Here we have 10 films that contain oxygen, and for each one the table lists the electron affinity and minimum direct gap, which we calculated with HISS in the unnamed plane-wave code. The structures weren't relaxed again. They had been relaxed with HSE06 before.

```
crystal,crystal structure,film,electron affinity (eV),minimum direct gap (eV)
MgNiO3(0001),R-3,13.5 Å,5.47,3.415
SrCa4O5(010),C2/m,6.8 Å,1.01,3.852
Ba3MoO6(010),C2/m,6.0 Å,1.46,4.141
AlAgO2(10-10),P6_3/mmc,7.5 Å,3.06,4.410
TeO2(100),P2_12_12_1,10.7 Å,3.36,4.621
Li2O(311),antifluorite,18.0 Å,1.08,4.829
Ga2O3(100),Pbcn,11.0 Å,3.07,5.114
CaMoO4(101),I4_1/a,14.2 Å,2.01,5.949
SrTa2O6(11-20),P-31m,7.9 Å,2.60,6.664
BeO(101),P4_2/mnm,4.6 Å,1.26,7.785
```

Knowing the electron affinity of a crystal in this table doesn't really tell you much about its minimum direct gap. Among these crystals, BeO(101) has the largest minimum direct gap, 7.785 eV, while MgNiO3(0001) has the smallest, 3.415 eV.